# Crystals that contain oxygen: formation energy, volume per atom and band gap

Below are 15 crystals that contain oxygen. For each, the formation energy, volume per atom and band gap are given. The values come from PBEsol calculations in VASP 6.6.1.

| crystal | formation energy (eV/atom) | volume per atom (Å³) | band gap (eV) |
|---|---|---|---|
| SrCaTaAlO6 (F-43m) | -3.1703 | 11.52 | 3.56 |
| HfSi3O8 (C2/m) | -2.9018 | 8.90 | 3.39 |
| ZnAl4CdO8 (Amm2) | -2.5090 | 9.10 | 2.90 |
| Ca3MgCdO5 (Imm2) | -2.5762 | 12.68 | 2.32 |
| Li2MgNb2O7 (I4/mmm) | -2.5136 | 11.41 | 1.49 |
| CrSbO3 (R3c) | -1.6120 | 11.70 | 1.45 |
| Ba3Bi2O6 (I4/mmm) | -2.0696 | 19.19 | 0.33 |
| Mg2ZnCd5O8 (Pm) | -1.4721 | 14.49 | 0.19 |
| LiGa2AgO4 (P3m1) | -1.4455 | 12.00 | 0.00 |
| ZrTiCd2O6 (P4/mmm) | -2.1534 | 12.59 | 0.00 |
| Sr2FeMoO6 (Fm-3m) | -2.4140 | 12.17 | 0.00 |
| LuTiAl2O6 (P4/mmm) | -2.7817 | 9.53 | 0.00 |
| Cd4Sb2O (I4/mmm) | -0.1632 | 22.34 | 0.00 |
| IrWMoO9 (P4mm) | -1.5510 | 13.53 | 0.00 |
| FeRuBiSbO6 (R3) | -1.1291 | 12.02 | 0.00 |

- In most cases a higher formation energy goes with a smaller band gap. This is a tendency, not a law.
- Not every pair fits. For CrSbO3 the formation energy is -1.6120 eV/atom and the band gap is 1.45 eV. For LuTiAl2O6 they are -2.7817 eV/atom and 0.00 eV. The band gap of CrSbO3 is larger, although its formation energy is higher.
- Mg2ZnCd5O8 is also an exception. Its formation energy is higher than that of ZrTiCd2O6, -1.4721 eV/atom against -2.1534 eV/atom. Yet its band gap is larger: 0.19 eV against 0.00 eV.